For 11 crystals of space group P1 that contain nitrogen, the shear modulus, transverse speed of sound, density and lattice parameter a were calculated with SevenNet-0, using SevenNet, and are listed below.

```
crystal        shear modulus (GPa)  transverse speed of sound (km/s)  density (g/cm³)   a (Å)
MgSi2Ge2Sn3N8                   45                             2.907            5.373  5.2251
Al3GaIn2N6                      87                             4.084            5.202  5.2756
Y2Al2GaInN6                     55                             3.330            4.992  5.3813
MgSiGeSnN4                      50                             3.224            4.796  5.5116
Al3GaIn2P2N4                    39                             2.920            4.515  5.7181
Mg3Si2Ge2SnN8                   65                             3.892            4.285  5.3492
SiGe3N4O2                       60                             3.852            4.043  5.1130
Mg4Si2GeSnN8                    77                             4.417            3.961  5.1698
ZrSi2GeN4O2                     43                             3.425            3.664  5.1944
TiSi2GeN4O2                     55                             4.131            3.242  5.1248
Li2SeC2SN2                       4                             1.476            1.613  7.3685
```

The transverse speed of sound and the shear modulus tend to rise together: where the transverse speed of sound is higher, the shear modulus is mostly higher as well. ZrSi2GeN4O2 and MgSiGeSnN4 depart from this tendency. The transverse speed of sound of ZrSi2GeN4O2 is higher (3.425 km/s against 3.224 km/s), but its shear modulus is lower (43 GPa against 50 GPa). A further exception concerns TiSi2GeN4O2 and Mg3Si2Ge2SnN8: TiSi2GeN4O2 has the higher transverse speed of sound (4.131 km/s against 3.892 km/s), yet its shear modulus is lower (55 GPa against 65 GPa). Of all entries, Mg4Si2GeSnN8 has the highest transverse speed of sound (4.417 km/s) and Li2SeC2SN2 the lowest transverse speed of sound (1.476 km/s). Splitting the table gives 7 crystals that contain germanium, with a mean transverse speed of sound of 3.693 km/s. The other crystals average 2.952 km/s.

The calculations say nothing about whether every crystal here can be made. Some have so far existed only on paper.